# Fermi velocity and density of states near the Fermi level for a set of crystals of space group P4/mmm

For this exercise we computed the Fermi velocity and density of states near the Fermi level of 16 crystals of space group P4/mmm with PBE, using Quantum ESPRESSO 7.5, and collected the results in the following table. All calculations start from structures that were relaxed with PBEsol in a previous step. The mean atomic mass in the table is not a result of the calculations, since it follows directly from the chemical formula.

| crystal | mean atomic mass (u) | mean Fermi velocity (×10⁵ m/s) | DOS within 0.2 eV of the Fermi level (states/eV per atom) |
|---|---|---|---|
| NbRu | 97.0 | 4.7 | 1.162 |
| HgCdTe2 | 142.1 | 7.1 | 0.451 |
| Ti2AlIr | 78.7 | 3.1 | 1.003 |
| TaIr2Mo | 165.3 | 5.8 | 0.691 |
| Mn2FeNi | 56.1 | 2.4 | 0.943 |
| ZnHgS2 | 82.5 | 6.7 | 0.268 |
| NaBi | 116.0 | 10.6 | 0.358 |
| TaIr2W | 187.3 | 6.2 | 0.625 |
| AlCu3 | 54.4 | 10.7 | 0.298 |
| YHfN2 | 73.9 | 9.4 | 0.206 |
| Sc2ZnPb | 90.6 | 3.1 | 0.644 |
| In2CoCu | 88.0 | 6.1 | 0.387 |
| CoIrSi2 | 76.8 | 3.5 | 0.703 |
| Ti2CoMo | 62.7 | 2.9 | 0.939 |
| Al2RhRu | 64.5 | 5.5 | 0.412 |
| TiVFe2 | 52.6 | 2.5 | 0.929 |

- Of all the crystals here, AlCu3 has the highest Fermi velocity (10.7 ×10⁵ m/s), while Mn2FeNi has the lowest (2.4 ×10⁵ m/s).
- As a rule, though not without exceptions, the crystals whose density of states near the Fermi level is higher are those whose Fermi velocity is lower.
- You can see an exception in NbRu and TiVFe2: NbRu has the higher density of states near the Fermi level of the two, 1.162 states/eV per atom compared with 0.929 states/eV per atom, and still its Fermi velocity (4.7 ×10⁵ m/s) is higher than that of TiVFe2 (2.5 ×10⁵ m/s).
- If we split the table into the 3 crystals that contain titanium and the remaining ones, the mean Fermi velocity is 2.8 ×10⁵ m/s for the first group and 6.3 ×10⁵ m/s for the second.